The following values of maximum shift of a host atom and defect formation energy for 18 silicon interstitials are calculated, not measured. The calculations used PET-OMat-S as implemented in UPET 0.3.1.

| crystal | crystal structure | defect | max. shift of a host atom (Å) | defect formation energy (eV) |
|---|---|---|---|---|
| Si5Ge | P3m1 | Si interstitial, cell of 25 atoms | 0.1 | 3.6 |
| Si3Ge | Pmn2_1 | Si interstitial, +1.5% biaxial strain in the (001) plane, cell of 33 atoms | 0.1 | 3.4 |
| ZrSi | Pnma | Si interstitial, cell of 33 atoms | 0.3 | 5.8 |
| ZrTiSi2 | Pmn2_1 | Si interstitial, cell of 33 atoms | 0.3 | 3.4 |
| PdPtSi2 | P2_1/m | Si interstitial, cell of 33 atoms | 0.4 | 3.8 |
| Mg2SiSnN4 | I-4 | Si interstitial, cell of 33 atoms | 0.7 | 4.2 |
| Zn2SiSnO6 | R3 | Si interstitial, cell of 41 atoms | 1.0 | 3.3 |
| Si2Ge3SnN8 | Pm | Si interstitial, cell of 29 atoms | 1.0 | 3.1 |
| SiAs2 | Pa-3 | Si interstitial, cell of 25 atoms | 1.1 | 1.6 |
| SiSnC2 | P6_3mc | Si interstitial, cell of 33 atoms | 1.2 | 6.2 |
| BaSi2 | P4_332 | Si interstitial, cell of 25 atoms | 1.2 | 1.9 |
| MgAg2SiS4 | I-4 | Si interstitial, cell of 33 atoms | 1.6 | 2.5 |
| Zr2SiC | Pmc2_1 | Si interstitial, cell of 33 atoms | 1.8 | 1.1 |
| Co3NiSi8 | Cmmm | Si interstitial, cell of 25 atoms | 1.8 | 2.9 |
| Si5GeSn2 | Cm | Si interstitial, cell of 33 atoms | 1.9 | 2.6 |
| Co4NiSi10 | C2/m | Si interstitial, cell of 31 atoms | 1.9 | 2.3 |
| V2Co3Si4 | P-3m1 | Si interstitial, cell of 37 atoms | 2.3 | −1.8 |
| SiGe2Sn | P3m1 | Si interstitial, cell of 37 atoms | 2.5 | 2.1 |

Splitting the table, the 3 crystals that contain cobalt give a mean maximum shift of a host atom of 2.0 Å, while the others give 1.0 Å. The maximum shift of a host atom and the defect formation energy tend to move in opposite directions across the table. The Si interstitial in SiSnC2 and the Si interstitial in Si3Ge run against this trend. The defect formation energy of the Si interstitial in SiSnC2 is higher (6.2 eV versus 3.4 eV), while its maximum shift of a host atom is larger (1.2 Å versus 0.1 Å).

All defects are taken as neutral. Their energies refer to exchange of atoms with the pure elements.